**Mean nearest-neighbour distance, density and band gap across crystals of space group C2/c that contain boron**

VASP calculations at the PBEsol level gave the mean nearest-neighbour distance, density and band gap of the 8 crystals of space group C2/c that contain boron listed here.

| crystal | mean nearest-neighbour distance (Å) | density (g/cm³) | band gap (eV) |
|---|---|---|---|
| LiMgBO3 | 1.61 | 2.8 | 4.61 |
| NaMgBO3 | 1.68 | 2.9 | 3.67 |
| Na3BSe3 | 2.38 | 3.2 | 1.97 |
| LaB3O6 | 1.48 | 4.3 | 5.01 |
| GdB3O6 | 1.47 | 4.9 | 3.07 |
| Fe4B3 | 1.95 | 7.3 | 0.00 |
| Ni4B3 | 1.97 | 7.7 | 0.00 |
| Co4B3 | 1.95 | 7.9 | 0.00 |

The 4 crystals that contain oxygen have a mean band gap of 4.09 eV, the others one of 0.49 eV. The density tends to be lower where the band gap is larger. One exception: LaB3O6 has a larger band gap than NaMgBO3 (5.01 eV against 3.67 eV), while its density is higher (4.3 g/cm³ against 2.9 g/cm³).